Density of states near the Fermi level, surface energy and mean nearest-neighbour distance of films with (001) faces

For 9 films with (001) faces, the density of states near the Fermi level, surface energy and mean nearest-neighbour distance were calculated with PBE in Quantum ESPRESSO and are given in the table.

```
crystal       crystal structure    film  DOS within 0.2 eV of the Fermi level (states/eV per atom)  surface energy (J/m²)  mean nearest-neighbour distance (Å)
InSn2(001)                 P2_1   9.0 Å                                                      0.452                    0.4                                2.974
YO(001)               rock salt  14.5 Å                                                      0.373                    0.7                                2.353
Zr(001)                     fcc   6.8 Å                                                      1.952                    1.4                                3.102
TiSi2(001)                 Cmcm   5.4 Å                                                      0.517                    1.7                                2.490
Pt(001)                     fcc   7.9 Å                                                      1.896                    1.8                                2.764
WSi2(001)                I4/mmm  15.7 Å                                                      0.384                    2.5                                2.582
Nb(001)                     bcc   6.6 Å                                                      1.796                    2.6                                2.780
Ta2NbC3(001)               Immm   9.5 Å                                                      0.407                    3.3                                2.173
W(001)                      bcc  11.2 Å                                                      0.865                    4.0                                2.696
```

Density of states near the Fermi level ranges from 0.373 states/eV per atom for YO(001) to 1.952 states/eV per atom for Zr(001). The tendency is clear but not strict: a larger mean nearest-neighbour distance usually means a higher density of states near the Fermi level. InSn2(001) goes against this: its mean nearest-neighbour distance is larger than that of Pt(001) (2.974 Å against 2.764 Å), yet its density of states near the Fermi level is lower (0.452 states/eV per atom against 1.896 states/eV per atom).